# Computed minimum direct gaps of crystals that contain oxygen

Here are 16 crystals that contain oxygen with their minimum direct gaps, calculated with LDA using GPAW. These calculations start from structures that had already been relaxed with PBE+D3(BJ). The mean atomic mass in the table is not a calculated result. It follows directly from the formula.

```json
[
  {"crystal": "AlClO", "structure": "Pmmn", "minimum direct gap (eV)": 5.72, "mean atomic mass (u)": 26},
  {"crystal": "H2O", "structure": "I4_1/amd", "minimum direct gap (eV)": 5.39, "mean atomic mass (u)": 6},
  {"crystal": "LuScCl2O2", "structure": "P4mm", "minimum direct gap (eV)": 4.00, "mean atomic mass (u)": 54},
  {"crystal": "ZrTiO4", "structure": "P-3m1", "minimum direct gap (eV)": 2.36, "mean atomic mass (u)": 34},
  {"crystal": "MgZnO2", "structure": "Pmma", "minimum direct gap (eV)": 2.33, "mean atomic mass (u)": 30},
  {"crystal": "TiCdCl2O2", "structure": "Pmm2", "minimum direct gap (eV)": 2.09, "mean atomic mass (u)": 44},
  {"crystal": "YAlO3", "structure": "R3m", "minimum direct gap (eV)": 2.06, "mean atomic mass (u)": 33},
  {"crystal": "MgSnO2", "structure": "P4/nmm", "minimum direct gap (eV)": 1.72, "mean atomic mass (u)": 44},
  {"crystal": "SnO", "structure": "Cmc2_1", "minimum direct gap (eV)": 1.49, "mean atomic mass (u)": 67},
  {"crystal": "ZrSO", "structure": "P-4m2", "minimum direct gap (eV)": 1.46, "mean atomic mass (u)": 46},
  {"crystal": "ZnSn5O6", "structure": "Pmm2", "minimum direct gap (eV)": 1.39, "mean atomic mass (u)": 63},
  {"crystal": "Zn2CdSnO4", "structure": "Imm2", "minimum direct gap (eV)": 0.97, "mean atomic mass (u)": 53},
  {"crystal": "Rb2Na2Br2O", "structure": "I4/mmm", "minimum direct gap (eV)": 0.83, "mean atomic mass (u)": 56},
  {"crystal": "Na2Tl2Br2O", "structure": "I4/mmm", "minimum direct gap (eV)": 0.62, "mean atomic mass (u)": 90},
  {"crystal": "HgO", "structure": "Imm2", "minimum direct gap (eV)": 0.34, "mean atomic mass (u)": 108},
  {"crystal": "Al2HgSiO6", "structure": "P-3m1", "minimum direct gap (eV)": 0.25, "mean atomic mass (u)": 38}
]
```

The largest minimum direct gap belongs to AlClO (5.72 eV), while Al2HgSiO6 has the smallest (0.25 eV). Where the mean atomic mass is higher, the minimum direct gap tends to be smaller.

Against this, SnO has a higher mean atomic mass than Al2HgSiO6 (67 u against 38 u), while its minimum direct gap is larger: 1.49 eV against 0.25 eV. Take LuScCl2O2 and Zn2CdSnO4. Their mean atomic mass is almost equal (54 u against 53 u), while their minimum direct gap differs clearly (4.00 eV against 0.97 eV).